This table lists 8 crystals of two elements with their elastic constant C44, Young's modulus and longitudinal speed of sound. All values were calculated with PET-OMat-S in UPET.

```
crystal               C44 (GPa)  Young's modulus (GPa)  longitudinal speed of sound (km/s)
PdRu3 (Cu3Au type)        188.6                    390                               6.245
TiFe (CsCl type)           78.1                    240                               6.791
Fe4Pt (I4/mmm)             97.9                    161                               4.760
Nb7Fe6 (R-3m)              52.2                    148                               5.195
ZnPd (P4/mmm)              74.0                    137                               4.586
TaPd3 (Cu3Au type)         53.2                    110                               4.349
Cd2Pt (antifluorite)       12.3                     32                               3.067
AgAu7 (Fm-3m)              16.0                     30                               2.860
```

As a tendency, Young's modulus and elastic constant C44 rise together. Entries with a higher Young's modulus generally show a higher elastic constant C44. For TiFe and Fe4Pt the tendency is reversed: Young's modulus 240 GPa against 161 GPa, elastic constant C44 78.1 GPa against 97.9 GPa, so TiFe has the higher Young's modulus but the lower elastic constant C44.

The highest elastic constant C44 in the table belongs to PdRu3, at 188.6 GPa, and the lowest to Cd2Pt, at 12.3 GPa. Averaged over the 3 crystals that contain palladium, the elastic constant C44 is 105.3 GPa, against 51.3 GPa for the rest.